**Table of carbon-doped crystals with change in volume per atom and distance to the site's neighbours**

Here are 19 carbon-doped crystals with their change in volume per atom and distance to the site's neighbours. These values come from PET-MAD-S 1.6 calculations run in UPET.

```
crystal     crystal structure                                                                defect  change in volume (%)  mean distance to neighbours (Å)
GeTe                       Cm  C-doped, −1.5% biaxial strain in the (11-20) plane, cell of 32 atoms                 -0.99                            2.906
MgCuAs                 P4/nmm                                             C-doped, cell of 24 atoms                 -3.88                            2.431
Ir2P             antifluorite                                             C-doped, cell of 24 atoms                 -1.62                            2.326
SiGe6Sn5                 P31m                                             C-doped, cell of 36 atoms                 -3.36                            2.230
Sc3AlN4                  Cmmm                                             C-doped, cell of 32 atoms                  0.72                            2.191
TaW2Mo2N5                P3m1                                             C-doped, cell of 40 atoms                  0.21                            2.183
AlW2N                P6_3/mmc                                             C-doped, cell of 32 atoms                  0.19                            2.168
TiMoN2                  P-6m2                                             C-doped, cell of 36 atoms                  0.61                            2.161
Sc2GaInN4                P3m1                                             C-doped, cell of 32 atoms                  0.71                            2.143
BAs               zinc blende                                             C-doped, cell of 54 atoms                 -0.46                            2.059
Li3Zr2Ir3B                R3m                                             C-doped, cell of 36 atoms                 -0.59                            2.046
WN                   wurtzite                                             C-doped, cell of 36 atoms                  0.47                            2.045
Si3Ge                    Cmcm    C-doped, +2.4% biaxial strain in the (010) plane, cell of 32 atoms                 -2.69                            2.042
Si2Ge                   P-3m1                                             C-doped, cell of 24 atoms                 -5.51                            2.039
Ga2PN                     R3m                                             C-doped, cell of 28 atoms                 -3.91                            1.960
TiB                      Pnma                                             C-doped, cell of 32 atoms                 -1.12                            1.744
VB2                    P6/mmm                                             C-doped, cell of 24 atoms                 -0.57                            1.676
B3P2N                  Cmc2_1                                             C-doped, cell of 48 atoms                  0.31                            1.639
CaPdBN                 P4/nmm                                             C-doped, cell of 32 atoms                  0.79                            1.431
```

Change in volume per atom and distance to the site's neighbours don't seem to be connected in any obvious way here. In this set, C-doped GeTe has the largest distance to the site's neighbours, 2.906 Å, and C-doped CaPdBN the smallest, 1.431 Å.